The table lists 15 films with (11-20) faces that contain cobalt. For each, it gives the net spin moment per atom, work function and surface energy. All values were calculated with PBEsol in GPAW 26.7.0.

```json
[
  {"crystal": "FeCo2(11-20)", "crystal structure": "P-3m1", "film": "3.7 Å", "net moment per atom (μB)": 2.08, "work function (eV)": 4.31, "surface energy (J/m²)": 2.82},
  {"crystal": "CoAg(11-20)", "crystal structure": "WC type", "film": "6.7 Å", "net moment per atom (μB)": 0.85, "work function (eV)": 4.41, "surface energy (J/m²)": 1.34},
  {"crystal": "CoPd(11-20)", "crystal structure": "WC type", "film": "6.6 Å", "net moment per atom (μB)": 1.11, "work function (eV)": 4.68, "surface energy (J/m²)": 2.15},
  {"crystal": "Al2CoCu3(11-20)", "crystal structure": "R-3m", "film": "5.8 Å", "net moment per atom (μB)": 0.19, "work function (eV)": 4.50, "surface energy (J/m²)": 1.36},
  {"crystal": "FeCo(11-20)", "crystal structure": "WC type", "film": "7.3 Å", "net moment per atom (μB)": 2.25, "work function (eV)": 4.20, "surface energy (J/m²)": 2.58},
  {"crystal": "AlCoRh(11-20)", "crystal structure": "P3m1", "film": "6.7 Å", "net moment per atom (μB)": 0.50, "work function (eV)": 4.36, "surface energy (J/m²)": 2.17},
  {"crystal": "CoPt(11-20)", "crystal structure": "WC type", "film": "6.7 Å", "net moment per atom (μB)": 1.16, "work function (eV)": 4.99, "surface energy (J/m²)": 2.46},
  {"crystal": "CoCu(11-20)", "crystal structure": "R-3m", "film": "8.6 Å", "net moment per atom (μB)": 0.82, "work function (eV)": 4.58, "surface energy (J/m²)": 2.34},
  {"crystal": "CoNi(11-20)", "crystal structure": "WC type", "film": "4.9 Å", "net moment per atom (μB)": 1.28, "work function (eV)": 4.59, "surface energy (J/m²)": 2.91},
  {"crystal": "AlCo(11-20)", "crystal structure": "WC type", "film": "4.1 Å", "net moment per atom (μB)": 0.39, "work function (eV)": 4.22, "surface energy (J/m²)": 2.33},
  {"crystal": "ZnCoTe2(11-20)", "crystal structure": "R3m", "film": "6.2 Å", "net moment per atom (μB)": 0.48, "work function (eV)": 4.91, "surface energy (J/m²)": 0.38},
  {"crystal": "CoCuPt(11-20)", "crystal structure": "P3m1", "film": "6.6 Å", "net moment per atom (μB)": 0.73, "work function (eV)": 4.83, "surface energy (J/m²)": 2.21},
  {"crystal": "Co2PBr(11-20)", "crystal structure": "P-6m2", "film": "4.8 Å", "net moment per atom (μB)": 0.34, "work function (eV)": 5.24, "surface energy (J/m²)": 0.76},
  {"crystal": "CoNiRu(11-20)", "crystal structure": "P3m1", "film": "3.8 Å", "net moment per atom (μB)": 0.82, "work function (eV)": 4.52, "surface energy (J/m²)": 2.85},
  {"crystal": "FeCoPt(11-20)", "crystal structure": "P3m1", "film": "6.6 Å", "net moment per atom (μB)": 1.67, "work function (eV)": 4.73, "surface energy (J/m²)": 2.35}
]
```

Compare the surface energy with the net spin moment per atom. Crystals with a higher surface energy mostly have a larger net spin moment per atom too. This is a tendency, not a rule. Not every pair fits. AlCo(11-20) has the higher surface energy, 2.33 J/m² compared with 1.34 J/m² for CoAg(11-20). Its net spin moment per atom, 0.39 μB, is smaller than the 0.85 μB of CoAg(11-20). CoNiRu(11-20) and FeCoPt(11-20) break the tendency too. CoNiRu(11-20) has the higher surface energy, with 2.85 J/m² against 2.35 J/m². Yet its net spin moment per atom is smaller. It is 0.82 μB, against 1.67 μB for FeCoPt(11-20). AlCo(11-20) and FeCoPt(11-20) have nearly the same surface energy: 2.33 J/m² and 2.35 J/m². Their net spin moment per atom differs clearly: 0.39 μB and 1.67 μB. FeCo(11-20) has the largest net spin moment per atom in the table, at 2.25 μB. Al2CoCu3(11-20) has the smallest, at 0.19 μB. Averages help here. The 3 crystals that contain iron reach a mean net spin moment per atom of 2.00 μB. The rest give a mean of 0.72 μB.